Aluminium vacancies in crystals that contain aluminium and their calculated defect formation energy, outward shift of the neighbours and maximum shift of a host atom

The following table covers 8 aluminium vacancies in crystals that contain aluminium. Their defect formation energy, outward shift of the neighbours and maximum shift of a host atom are not measured values but results of PET-OMAD-S calculations that I carried out with UPET.

```
crystal      crystal structure                                                                 defect  defect formation energy (eV)  mean outward shift of neighbours (Å)  max. shift of a host atom (Å)
Ga3AlAs4                  I222  Al vacancy, +0.5% biaxial strain in the (100) plane, cell of 31 atoms                          3.35                                -0.212                          0.217
ZrAl2Ga                 I4/mmm                                           Al vacancy, cell of 35 atoms                          2.22                                -0.046                          0.171
Nb6AlSiC4                P-6m2                                           Al vacancy, cell of 47 atoms                          2.60                                -0.016                          0.078
Zr2Al                   I4/mcm  Al vacancy, −0.8% biaxial strain in the (001) plane, cell of 23 atoms                          1.17                                -0.035                          0.071
HfAl3                   I4/mmm                             Al vacancy (site 2 of 3), cell of 31 atoms                          1.04                                -0.030                          0.063
Zr3Ta3Al2C4              P-3m1                                           Al vacancy, cell of 35 atoms                          2.57                                -0.012                          0.060
TaNbAl6                   C2/m             Al vacancy (next to 8 Al, 2 Nb and 2 Ta), cell of 23 atoms                          1.98                                -0.023                          0.050
Ti4Al2CN                 P-3m1                                           Al vacancy, cell of 31 atoms                          2.66                                -0.004                          0.042
```

The defect formation energy ranges from 1.04 eV for the Al vacancy in HfAl3 to 3.35 eV for the Al vacancy in Ga3AlAs4. Sorting the crystals by maximum shift of a host atom does not bring their defect formation energies into any recognizable pattern.

I treat the defects as neutral and give their energies for exchange of atoms with the pure elements.